## Band gap, lattice parameter c and mean nearest-neighbour distance of crystals of space group C2 that contain nitrogen

This table holds the calculated band gap, lattice parameter c and mean nearest-neighbour distance of 10 crystals of space group C2 that contain nitrogen. The calculations were done in SIESTA at the PBE level. Unlike the other columns, the mean atomic mass is simply worked out from the formula.

```
crystal,band gap (eV),c (Å),mean atomic mass (u),mean nearest-neighbour distance (Å)
NaLi3H8N4,2.54,5.02,6.7,1.3298
AlBN2,2.59,6.00,16.5,1.5680
Al4N3F3,2.83,5.27,20.7,1.8919
Sc4N3F3,1.95,5.74,27.9,2.0815
YSc2Al2InN6,1.47,5.56,36.0,2.1470
Ti7CrCN3,0.00,5.87,36.8,2.0251
Ti2Cr6CN3,0.00,5.63,38.5,1.9313
Al2GaIn2N5,1.41,7.39,42.3,1.9732
Y4N3F3,1.66,6.04,45.5,2.2569
In4N3F3,0.00,5.88,55.8,2.2040
```

In most cases, the crystal with the larger mean nearest-neighbour distance also has the higher mean atomic mass. An exception: Sc4N3F3 has a mean nearest-neighbour distance of 2.0815 Å and Ti2Cr6CN3 one of 1.9313 Å, so the mean nearest-neighbour distance of Sc4N3F3 is larger. Even so, the mean atomic mass of Sc4N3F3 (27.9 u) is lower than that of Ti2Cr6CN3 (38.5 u). The largest mean nearest-neighbour distance in the table belongs to Y4N3F3, with 2.2569 Å, and the smallest to NaLi3H8N4, with 1.3298 Å. The band gaps here come from PBE, which usually gives values below the measured ones. These calculations say nothing about whether every crystal here can be made, and some are known only on paper.